For this table we calculated the formation energy, lattice parameter a and band gap of 14 crystals of space group P4/mmm that contain oxygen, using revTPSS as implemented in VASP 6.6.1. Keep in mind that the mean atomic mass comes from the chemical formula, not from the calculations.

```
crystal    formation energy (eV/atom)  a (Å)  mean atomic mass (u)  band gap (eV)
Mg2ZrTiO6                       -2.50  3.991                    28           0.64
Ca2ZrTiO6                       -3.12  4.024                    32           1.75
Mg2TaAlO6                       -2.51  3.836                    35           1.76
KLaTi2O6                        -3.09  3.919                    37           1.91
Ca2TaAlO6                       -3.02  3.894                    38           1.60
SrCaO2                          -2.84  3.548                    40           3.37
Sr2ZrTiO6                       -3.23  4.064                    41           1.90
KLaZr2O6                        -3.22  4.122                    46           3.12
KLaSn2O6                        -2.18  4.079                    51           1.45
K2TaBiO6                        -1.84  4.114                    56           0.00
Ba2TaAlO6                       -3.02  4.015                    58           0.85
KLaHf2O6                        -3.31  4.089                    63           3.53
ZrTiPb2O6                       -2.38  4.078                    65           1.71
TaAlPb2O6                       -2.23  3.964                    72           1.41
```

At the upper end of the band gap range is KLaHf2O6, with 3.53 eV. At the lower end is K2TaBiO6, with 0.00 eV. On the whole, formation energy and band gap move in opposite directions here: a higher formation energy usually comes with a smaller band gap. An example that goes the other way: the formation energy of SrCaO2 (-2.84 eV/atom) is higher than that of Ca2ZrTiO6 (-3.12 eV/atom), and still SrCaO2 has a larger band gap, 3.37 eV compared with 1.75 eV. Take Mg2ZrTiO6 0.64 eV, Ca2ZrTiO6 1.75 eV, Sr2ZrTiO6 1.90 eV: a single element moves down its group from one entry to the next, and the band gap goes up every time. The 5 crystals that contain tantalum have a mean band gap of 1.12 eV. The others average 2.15 eV.